# Refractive index and mean nearest-neighbour distance for a set of crystals that contain aluminium

Below are the refractive index and mean nearest-neighbour distance of 7 crystals that contain aluminium. All values come from calculations with PBEsol in the unnamed code.

| crystal | long-wavelength refractive index | mean nearest-neighbour distance (Å) |
|---|---|---|
| Al5GaAs3P3 (Cm) | 3.05 | 2.3900 |
| Sc2Al2InN5 (C2/m) | 2.81 | 2.0987 |
| Al3P2N (Cmc2_1) | 2.85 | 2.0665 |
| Al5GaN6 (P31m) | 2.18 | 1.8955 |
| Al3InN4 (Cm) | 2.30 | 1.9202 |
| Al2AsP (P3m1) | 2.99 | 2.3949 |
| AlCuSe2 (R-3m) | 2.82 | 2.3152 |

- No crystal in the table has a refractive index above that of Al5GaAs3P3, which is 3.05, and none has one below that of Al5GaN6, which is 2.18.
- As a tendency, a higher refractive index goes with a larger mean nearest-neighbour distance. A few crystals may depart from it.
- An exception can be seen in Al5GaAs3P3 and Al2AsP. With a refractive index of 3.05 against 2.99, Al5GaAs3P3 has the higher refractive index, and still its mean nearest-neighbour distance is smaller: 2.3900 Å against 2.3949 Å for Al2AsP.